**The longitudinal speed of sound, estimated Vickers hardness and Debye temperature of crystals that contain silicon**

For 8 crystals that contain silicon, the longitudinal speed of sound, estimated Vickers hardness and Debye temperature were computed with Tersoff in LAMMPS, and the results appear in the table.

```
crystal,structure,longitudinal speed of sound (km/s),estimated Vickers hardness (GPa),elastic Debye temperature (K)
SiGe7,Amm2,5.204,6,344.8
SiGe9,R3m,5.529,9,394.3
Si3Ge5,Amm2,5.705,6,375.2
SiGe,Imm2,6.388,8,447.9
SiGe,P3m1,6.393,8,448.7
SiGe,Cm,6.397,8,449.0
SiGe,Pm,6.402,8,449.8
Si3Ge,P-4m2,7.215,8,499.8
```

Where the longitudinal speed of sound was higher, the Debye temperature was usually higher too. The tendency did not hold for Si3Ge5 and SiGe9. Although Si3Ge5 had the higher longitudinal speed of sound, 5.705 km/s against 5.529 km/s, its Debye temperature was lower (375.2 K against 394.3 K).